# The density and lattice parameter a of selected crystals of space group Fm-3c, as calculated

What follows is a table of density and lattice parameter a for 8 crystals of space group Fm-3c, computed with VASP at the PBEsol level. No calculation is needed for the mean atomic mass, which is obtained from the composition given by the formula.

| crystal | mean atomic mass (u) | density (g/cm³) | a (Å) |
|---|---|---|---|
| CsCd13 | 113.87 | 8.09 | 13.784 |
| KCd13 | 107.17 | 7.74 | 13.709 |
| NaCd13 | 106.02 | 7.71 | 13.674 |
| SrZn13 | 66.97 | 7.14 | 12.040 |
| KZn13 | 63.50 | 6.65 | 12.111 |
| MgZn13 | 62.45 | 6.73 | 11.992 |
| NaZn13 | 62.35 | 6.65 | 12.039 |
| LiZn13 | 61.21 | 6.59 | 12.000 |

Of all entries, CsCd13 has the highest density, at 8.09 g/cm³, while LiZn13 has the lowest density, at 6.59 g/cm³. Across the table, crystals with a higher density tend to have a higher mean atomic mass as well, although the trend is not strict. One departure from this trend is MgZn13: its density of 6.73 g/cm³ is higher than that of KZn13 (6.65 g/cm³), yet its mean atomic mass, 62.45 u, is lower than the 63.50 u of KZn13. Averaged over the 3 crystals that contain cadmium, the density is 7.85 g/cm³. For the remaining crystals the mean is 6.75 g/cm³.